Calculations with PBEsol in Quantum ESPRESSO yield the minimum direct gap and formation energy of 8 crystals of space group R-3m that contain oxygen, which the table collects.

```
crystal     minimum direct gap (eV)  formation energy (eV/atom)
Mg2Al3InO8                     3.60                       -2.74
Mg4ZnO5                        3.42                       -2.50
Mg2GaIn3O8                     1.97                       -2.01
Rb2MgC2O6                      4.20                       -1.95
Li2NbCo3O8                     0.86                       -1.76
AlIn3Cd2O8                     1.14                       -1.75
MgZn3O4                        1.62                       -1.72
GaHO2                          1.13                       -0.80
```

As a tendency, the formation energy is lower in those crystals whose minimum direct gap is larger. Rb2MgC2O6 and Mg4ZnO5 go against this tendency: Rb2MgC2O6 has the larger minimum direct gap of the two (4.20 eV against 3.42 eV), yet its formation energy, -1.95 eV/atom, is higher than that of Mg4ZnO5, -2.50 eV/atom.

Taking the 5 crystals that contain magnesium as a group, their mean formation energy is -2.18 eV/atom, against -1.44 eV/atom for all others. A nearly equal minimum direct gap, 1.14 eV for AlIn3Cd2O8 and 1.13 eV for GaHO2, does not mean a similar formation energy. The values are -1.75 eV/atom and -0.80 eV/atom. No crystal here exceeds GaHO2 in formation energy, and none falls below Mg2Al3InO8. Whether every one of these crystals can actually be made is not settled by such calculations. Some are known only on paper.